**Change in volume per atom, density of states near the Fermi level and distance to the site's neighbours of point defects in crystals that contain tellurium**

Below are 10 point defects in crystals that contain tellurium with their change in volume per atom, density of states near the Fermi level and distance to the site's neighbours. Each value was calculated in the unnamed code with HSE06.

| crystal | crystal structure | defect | change in volume (%) | DOS within 0.4 eV of the Fermi level (states/eV per atom) | mean distance to neighbours (Å) |
|---|---|---|---|---|---|
| InTe | rock salt | Pb-doped, cell of 32 atoms | 1.0 | 0.40 | 3.1731 |
| GeSn2Te4 | P-1 | Sb-doped, cell of 35 atoms | 0.4 | 0.31 | 3.0599 |
| PdTe | NiAs type | Br-doped, cell of 32 atoms | 0.0 | 0.42 | 2.8993 |
| Hf5Te4 | I4/m | I-doped, cell of 27 atoms | -0.1 | 0.43 | 2.9728 |
| PdTe2 | CdI2 type | Cu-doped, cell of 27 atoms | -0.3 | 0.38 | 2.7227 |
| Zr5Te4 | I4/m | 4% Ta | -0.6 | 0.49 | 3.0917 |
| ZrTe | WC type | Cl-doped, cell of 36 atoms | -0.9 | 0.27 | 2.8590 |
| Ag2HgSnTe2Se2 | Fmm2 | Ga-doped, cell of 32 atoms | -1.8 | 0.19 | 2.5385 |
| GaTe | rock salt | P-doped, cell of 32 atoms | -2.1 | 0.34 | 2.6452 |
| ScInTe2 | R3m | As-doped, cell of 28 atoms | -2.2 | 0.10 | 2.7449 |

Sorting by distance to the site's neighbours roughly sorts by change in volume per atom too. Crystals with a larger distance to the site's neighbours mostly have a larger change in volume per atom. Compare Zr5Te4 with 4% Ta and Br-doped PdTe. Zr5Te4 with 4% Ta has the larger distance to the site's neighbours, 3.0917 Å against 2.8993 Å. But its change in volume per atom is smaller, -0.6 % against 0.0 %. A similar distance to the site's neighbours does not mean a similar change in volume per atom. Cu-doped PdTe2 and As-doped ScInTe2 have 2.7227 Å and 2.7449 Å, but -0.3 % and -2.2 %.